Values of elastic constant C13, estimated Vickers hardness, transverse speed of sound and elastic constant C33 in a set of crystals that contain gallium

Below are WC values of elastic constant C13, estimated Vickers hardness, transverse speed of sound and elastic constant C33 for 6 crystals that contain gallium, all calculated with SIESTA 5.4.2.

| crystal | C13 (GPa) | estimated Vickers hardness (GPa) | transverse speed of sound (km/s) | C33 (GPa) |
|---|---|---|---|---|
| Ga2SbAs (P3m1) | 26 | 4.91 | 2.5 | 125.66 |
| GaAlSb2 (P3m1) | 25 | 4.41 | 2.5 | 111.42 |
| Ga2AsP (P3m1) | 33 | 7.03 | 3.2 | 169.35 |
| GaSb (wurtzite) | 23 | 4.45 | 2.3 | 106.95 |
| GaInP2 (P-4m2) | 54 | 5.87 | 3.0 | 109.15 |
| GaInN2 (P-4m2) | 124 | 9.87 | 3.2 | 205.99 |

The 3 crystals that contain antimony have a mean transverse speed of sound of 2.4 km/s, the others one of 3.1 km/s. A higher estimated Vickers hardness mostly goes with a higher transverse speed of sound, though not in every case. The trend does not hold for GaSb and GaAlSb2, among others: GaSb has the higher estimated Vickers hardness of the two (4.45 GPa against 4.41 GPa) but a lower transverse speed of sound (2.3 km/s against 2.5 km/s).